Listed below are 6 crystals of space group Amm2 that contain chlorine with their lattice parameter c, band gap and mean nearest-neighbour distance. All values were computed with optB88-vdW using CP2K.

| crystal | c (Å) | band gap (eV) | mean nearest-neighbour distance (Å) |
|---|---|---|---|
| Bi4BrCl3O4 | 15.2815 | 2.4 | 2.6237 |
| La2I3Cl3 | 12.5092 | 1.9 | 3.0570 |
| Cs2PdBr3Cl | 11.0786 | 1.2 | 2.7532 |
| K2PdBr3Cl | 10.6325 | 0.9 | 2.6566 |
| InAuBrCl | 10.2901 | 0.0 | 2.5365 |
| InCuBrCl | 10.2175 | 0.0 | 2.4945 |

Crystals with a larger lattice parameter c tend to have a larger mean nearest-neighbour distance as well. The trend does not hold for Bi4BrCl3O4 against Cs2PdBr3Cl. Although Bi4BrCl3O4 has a larger lattice parameter c, 15.2815 Å compared with 11.0786 Å, its mean nearest-neighbour distance of 2.6237 Å is smaller than the 2.7532 Å of Cs2PdBr3Cl. At the two ends of the range in mean nearest-neighbour distance stand La2I3Cl3, with 3.0570 Å, and InCuBrCl, with 2.4945 Å.